Calculations with HSE06 in the unnamed code give the maximum atomic spin moment and gap between filled and empty levels of 13 point defects in crystals that contain gallium. The table collects the results. The geometries were not relaxed with the same method. They had been relaxed with r2SCAN in advance.

```json
[
  {"crystal": "Ga2Ag2TeS3", "crystal structure": "C2", "defect": "As-doped, cell of 32 atoms", "max. spin moment of an atom (μB)": 0.272, "gap between filled and empty levels (eV)": 0.0},
  {"crystal": "Ga6AsP5", "crystal structure": "P3m1", "defect": "P vacancy (site 2 of 5), cell of 35 atoms", "max. spin moment of an atom (μB)": 0.082, "gap between filled and empty levels (eV)": 0.0},
  {"crystal": "GaP", "crystal structure": "zinc blende", "defect": "W-doped, cell of 32 atoms", "max. spin moment of an atom (μB)": 0.617, "gap between filled and empty levels (eV)": 0.0},
  {"crystal": "Al4Ga3AsP6", "crystal structure": "R3m", "defect": "Al vacancy (site 4 of 4), cell of 41 atoms", "max. spin moment of an atom (μB)": 0.405, "gap between filled and empty levels (eV)": 0.0},
  {"crystal": "CaGa2O4", "crystal structure": "spinel", "defect": "Na-doped, cell of 28 atoms", "max. spin moment of an atom (μB)": 0.246, "gap between filled and empty levels (eV)": 0.0},
  {"crystal": "Ga2SeS2", "crystal structure": "I4_1md", "defect": "Hg-doped, cell of 30 atoms", "max. spin moment of an atom (μB)": 0.379, "gap between filled and empty levels (eV)": 0.1},
  {"crystal": "AlGaB4N6", "crystal structure": "Cm", "defect": "Zn-doped, cell of 72 atoms", "max. spin moment of an atom (μB)": 0.169, "gap between filled and empty levels (eV)": 0.2},
  {"crystal": "GaAs", "crystal structure": "wurtzite", "defect": "Te-doped, cell of 36 atoms", "max. spin moment of an atom (μB)": 0.245, "gap between filled and empty levels (eV)": 0.2},
  {"crystal": "Ca2Ga2O5", "crystal structure": "Ima2", "defect": "Zn-doped, cell of 36 atoms", "max. spin moment of an atom (μB)": 0.187, "gap between filled and empty levels (eV)": 0.4},
  {"crystal": "Ga2S3", "crystal structure": "Cc", "defect": "Hg-doped, cell of 40 atoms", "max. spin moment of an atom (μB)": 0.447, "gap between filled and empty levels (eV)": 0.6},
  {"crystal": "YGa2N3", "crystal structure": "P3m1", "defect": "N interstitial, cell of 25 atoms", "max. spin moment of an atom (μB)": 0.308, "gap between filled and empty levels (eV)": 1.4},
  {"crystal": "Ga2TeS2", "crystal structure": "I4_1md", "defect": "As-doped, cell of 30 atoms", "max. spin moment of an atom (μB)": 0.458, "gap between filled and empty levels (eV)": 1.5},
  {"crystal": "Al2GaInN4", "crystal structure": "P-42m", "defect": "N interstitial, cell of 65 atoms", "max. spin moment of an atom (μB)": 0.242, "gap between filled and empty levels (eV)": 2.4}
]
```

No clear connection between the gap between filled and empty levels and the maximum atomic spin moment can be seen here. Consider the 3 crystals that contain nitrogen. Their mean gap between filled and empty levels is 1.3 eV. The remaining crystals average 0.3 eV.